Below are 8 films with (001) faces with their surface energy and mean nearest-neighbour distance. All values were calculated in UPET 0.3.1 at the PET-OMAD-S level.

| crystal | crystal structure | film | surface energy (J/m²) | mean nearest-neighbour distance (Å) |
|---|---|---|---|---|
| Ag(001) | fcc | 8.1 Å | 1.2 | 2.8356 |
| Ti2NbN3(001) | I4/mmm | 19.4 Å | 1.3 | 2.0929 |
| TiRuSi(001) | Pnma | 10.9 Å | 2.4 | 2.4173 |
| RhGe(001) | P2_13 | 7.3 Å | 1.2 | 2.4709 |
| ScSb(001) | rock salt | 14.7 Å | 0.6 | 2.8610 |
| NiO(001) | rock salt | 10.2 Å | 0.5 | 1.9650 |
| WMo2(001) | I4/mmm | 9.4 Å | 3.6 | 2.6382 |
| MgAg2(001) | Cmcm | 11.9 Å | 0.9 | 2.8304 |

The largest mean nearest-neighbour distance in the table is that of ScSb(001) (2.8610 Å), the smallest that of NiO(001) (1.9650 Å). No clear trend links the surface energy to the mean nearest-neighbour distance here.